Results for crystals that contain potassium: band gap, formation energy and minimum optical phonon frequency

For 10 crystals that contain potassium, we calculated the band gap, formation energy and minimum optical phonon frequency with PBEsol, using VASP. The results are collected in the table. The column with the mean atomic mass was not calculated in the simulations but taken from the formula of each crystal.

\begin{tabular}{lrrrr}
\hline
crystal & band gap (eV) & mean atomic mass (u) & formation energy (eV/atom) & min. optical phonon at Γ (cm⁻¹) \\
\hline
K2TiCl6 (Fm-3m) & 2.04 & 37.64 & -1.845 & -25.7 \\
KSrH3 (cubic perovskite) & 1.63 & 25.95 & 0.034 & -564.1 \\
K2AgP (Cmcm) & 1.14 & 54.26 & -0.340 & 71.6 \\
KYTe2 (R-3m) & 1.13 & 95.80 & -1.394 & 92.5 \\
KMgBi (P4/nmm) & 0.46 & 90.79 & -0.500 & 54.6 \\
K6Br3N (Fm-3m) & 0.00 & 48.83 & -0.862 & -57.2 \\
KLaHf2Se6 (P4/mmm) & 0.00 & 100.88 & -1.342 & -83.1 \\
KCdBi (P4/nmm) & 0.00 & 120.16 & -0.321 & 26.8 \\
KBi2 (cubic Laves) & 0.00 & 152.35 & -0.301 & 38.5 \\
KZn2Ga (F-43m) & 0.00 & 59.90 & 0.306 & 73.1 \\
\hline
\end{tabular}

Averaged over the 3 crystals that contain bismuth, the band gap comes to 0.15 eV. The other crystals average 0.85 eV. The band gap and the mean atomic mass tend to move in opposite directions in this table, although not every pair of crystals follows the pattern. Not every pair fits. Take KYTe2 (band gap 1.13 eV, mean atomic mass 95.80 u) and K6Br3N (band gap 0.00 eV, mean atomic mass 48.83 u): KYTe2 has the larger band gap, yet its mean atomic mass is higher.

By convention, the table gives imaginary phonon frequencies as negative values. If such a value occurs, the structure is not stable in this form.